### Density and volume per atom of crystals of three elements

For 6 crystals of three elements, we calculated the density and volume per atom. The calculations used PBEsol and were carried out in VASP.

| crystal | structure | density (g/cm³) | volume per atom (Å³) |
|---|---|---|---|
| Al2In3As5 | I-4m2 | 4.942 | 25.97 |
| Ni6MoSn | P2_1/m | 9.872 | 11.92 |
| In3SbAs2 | Cmc2_1 | 5.639 | 30.24 |
| MnCoSn2 | P6/mmm | 8.510 | 17.14 |
| AlGa5Sb6 | P3m1 | 5.338 | 28.67 |
| LaAlO3 | R-3 | 5.769 | 12.31 |

There is a clear tendency here. The density is usually lower when the volume per atom is larger. Compare In3SbAs2 with Al2In3As5. The volume per atom is 30.24 Å³ for In3SbAs2 and 25.97 Å³ for Al2In3As5. The density is 5.639 g/cm³ for In3SbAs2 and 4.942 g/cm³ for Al2In3As5. So In3SbAs2 has the larger volume per atom but the higher density. In In3SbAs2, each atom has more room than in Al2In3As5. Still, In3SbAs2 is the denser crystal. Its atoms average 102.68 u, compared with 77.30 u for Al2In3As5. The extra mass per atom outweighs the extra volume. Of all the crystals here, Ni6MoSn has the highest density, at 9.872 g/cm³. Al2In3As5 has the lowest, at 4.942 g/cm³. On average, the density is 5.350 g/cm³ for the 3 crystals that contain aluminium. For the rest, it is 8.007 g/cm³.